Below are the minimum direct gap and volume per atom of 15 crystals of three elements. They come from r2SCAN calculations in GPAW.

```
crystal           structure  minimum direct gap (eV)  volume per atom (Å³)
CsCdI3     cubic perovskite                    0.579                42.780
SnPb5Se6               P2/m                    0.254                29.004
Y2Te2O                P-6m2                    1.308                27.715
ZnHgSe2                 R3m                    0.281                26.014
LiBiSe2                R-3m                    1.373                24.366
HfPbS3     cubic perovskite                    1.252                24.249
Al5Ga3As8                P1                    1.787                22.929
Si4Ge11Sn                Pm                    0.236                22.791
Ca3PbO                Pm-3m                    0.242                22.743
NaCuBr2                R-3m                    1.809                22.473
Mg4TeSe3              Pm-3m                    1.863                22.052
K2PbF6                Fm-3m                    4.370                17.098
NaCaF3     cubic perovskite                    6.058                16.933
K2PtF6                P-3m1                    3.177                14.602
BaLiF3     cubic perovskite                    7.324                12.777
```

The minimum direct gap largely runs against the volume per atom. Crystals with a larger volume per atom mostly show a smaller minimum direct gap. Y2Te2O and Si4Ge11Sn go against this trend. The volume per atom of Y2Te2O is larger (27.715 Å³ against 22.791 Å³). Yet its minimum direct gap is larger: 1.308 eV against 0.236 eV. For the 4 crystals that contain fluorine, the minimum direct gap averages 5.232 eV. The remaining crystals average 0.999 eV.